Calculations with PBE, run in VASP, supplied the formation energy, net spin moment per atom and volume per atom of the 9 crystals that contain manganese collected in the table below.

```json
[
  {"crystal": "Mn3Zn2Cr3C2", "structure": "P4mm", "formation energy (eV/atom)": 0.04, "net moment per atom (μB)": 1.1, "volume per atom (Å³)": 11.6},
  {"crystal": "MnCoB2", "structure": "Amm2", "formation energy (eV/atom)": -0.40, "net moment per atom (μB)": 0.4, "volume per atom (Å³)": 8.1},
  {"crystal": "MnCu7Sb4", "structure": "Amm2", "formation energy (eV/atom)": 0.02, "net moment per atom (μB)": 0.3, "volume per atom (Å³)": 16.8},
  {"crystal": "Ca5MnAl4Ge5", "structure": "P3m1", "formation energy (eV/atom)": -0.41, "net moment per atom (μB)": 0.3, "volume per atom (Å³)": 22.9},
  {"crystal": "Mn6Mo6C", "structure": "Fd-3m", "formation energy (eV/atom)": -0.05, "net moment per atom (μB)": 0.2, "volume per atom (Å³)": 12.7},
  {"crystal": "Mn3FeTe4", "structure": "C2/m", "formation energy (eV/atom)": -0.06, "net moment per atom (μB)": 0.1, "volume per atom (Å³)": 22.4},
  {"crystal": "Mn3Ge5As6", "structure": "I-4", "formation energy (eV/atom)": 0.10, "net moment per atom (μB)": 0.0, "volume per atom (Å³)": 20.6},
  {"crystal": "Lu3V2MnGe6", "structure": "Cmmm", "formation energy (eV/atom)": -0.53, "net moment per atom (μB)": 0.0, "volume per atom (Å³)": 17.6},
  {"crystal": "MnAl12Fe", "structure": "Amm2", "formation energy (eV/atom)": -0.18, "net moment per atom (μB)": 0.0, "volume per atom (Å³)": 15.2}
]
```

The formation energy spans a range from -0.53 eV/atom for Lu3V2MnGe6 up to 0.10 eV/atom for Mn3Ge5As6. Knowing the formation energy of a crystal here says little about its volume per atom, as the two do not follow each other in any clear way.